Point defects in crystals that contain arsenic, with gap between filled and empty levels and maximum atomic spin moment

Each of the 10 point defects in crystals that contain arsenic in this table has its gap between filled and empty levels and maximum atomic spin moment given, calculated with HSE06 in VASP. Before these calculations, the structures had been relaxed with PBEsol.

| crystal | crystal structure | defect | gap between filled and empty levels (eV) | max. spin moment of an atom (μB) |
|---|---|---|---|---|
| Ga3In2As4P | R3m | As-on-In antisite (next to 1 As and 3 P), cell of 30 atoms | 0.34 | 0.001 |
| InAs | wurtzite | O-doped, cell of 36 atoms | 0.00 | 0.041 |
| In3SbAsP | Imm2 | Sn-doped, cell of 30 atoms | 0.00 | 0.106 |
| Mg2HfSiAs4 | I-4 | In-doped, cell of 32 atoms | 0.00 | 0.107 |
| Sr3AsCl3 | Pm-3m | H interstitial, cell of 29 atoms | 1.03 | 0.152 |
| Ga6SbAs5 | P3m1 | Ga vacancy (site 2 of 6), cell of 35 atoms | 0.00 | 0.170 |
| Al2GaAs3 | P3m1 | As vacancy (next to 3 Al and 1 Ga), +1% biaxial strain in the (0001) plane, cell of 53 atoms | 0.23 | 0.184 |
| AlGa3SbAs2P | Cm | P interstitial, cell of 33 atoms | 0.84 | 0.253 |
| Al4AsP3 | I-42m | Ge-doped, −0.5% biaxial strain in the (001) plane, cell of 32 atoms | 0.00 | 0.271 |
| KCrAs2S7 | C2 | Br-doped, cell of 33 atoms | 0.28 | 2.922 |

Sorting by maximum atomic spin moment does not bring the gap between filled and empty levels into any clear order. The maximum atomic spin moment ranges from 0.001 μB for the As-on-In antisite in Ga3In2As4P up to 2.922 μB for Br-doped KCrAs2S7.